Here you will find calculated values of the band gap and effective hole mass for 6 crystals of space group P-4m2. The calculations were done with LDA in CP2K. The geometries were not relaxed with the method used for the values here, but with r2SCAN. The mean atomic mass depends only on the formula and is listed for reference, not as a calculated result.

```
crystal,mean atomic mass (u),band gap (eV),hole mass (mₑ)
Al2Ga2As3P,56,1.1,0.179
Zn6Te5S,89,1.0,0.189
GaInP2,62,0.7,0.129
ZnCdSe2,84,0.5,0.132
GaIn5P6,69,0.4,0.090
Cd6Te5S,112,0.4,0.113
```

There is a tendency, with some exceptions, for the band gap to be larger in crystals where the effective hole mass is larger. Zn6Te5S and Al2Ga2As3P go against this tendency. The effective hole mass of Zn6Te5S (0.189 mₑ) is larger than that of Al2Ga2As3P (0.179 mₑ), yet its band gap (1.0 eV) is smaller than the band gap of Al2Ga2As3P (1.1 eV).